This section reports c-axis product of resistivity and mean free path, volume per atom, basal-plane Drude plasma energy and density of 10 crystals of space group P4/mmm that contain rhodium, computed with PBE in VASP 6.6.1.

\begin{tabular}{lrrrr}
\hline
crystal & c-axis product of resistivity and mean free path (×10⁻¹⁶ Ω m²) & volume per atom (Å³) & basal-plane Drude plasma energy (eV) & density (g/cm³) \\
\hline
NbRh & 5.7 & 15.845 & 7.4 & 10.261 \\
TiAl2Rh & 15.6 & 14.982 & 5.0 & 5.673 \\
PdRh & 3.9 & 14.655 & 7.4 & 11.859 \\
Al2PtRh & 24.0 & 14.143 & 7.1 & 10.330 \\
Al3RhIr2 & 24.5 & 13.647 & 4.3 & 11.524 \\
Al2RhIr & 20.7 & 13.617 & 4.6 & 10.643 \\
TaCo2Rh & 9.5 & 12.974 & 4.4 & 12.854 \\
Al2NiRh & 10.1 & 12.857 & 5.2 & 6.960 \\
Co2RhW & 12.0 & 12.602 & 3.9 & 13.328 \\
Al3Co2Rh & 30.3 & 12.272 & 4.0 & 6.804 \\
\hline
\end{tabular}

Crystals with a larger volume per atom tend to have a higher basal-plane Drude plasma energy as well, though not in every case. The tendency does not hold for Al3RhIr2 compared with Al2NiRh. With a larger volume per atom (13.647 Å³, against 12.857 Å³ for Al2NiRh), Al3RhIr2 has a lower basal-plane Drude plasma energy, 4.3 eV against 5.2 eV. Averaged over the 3 crystals that contain cobalt, the volume per atom is 12.616 Å³, against 14.249 Å³ for the remaining crystals.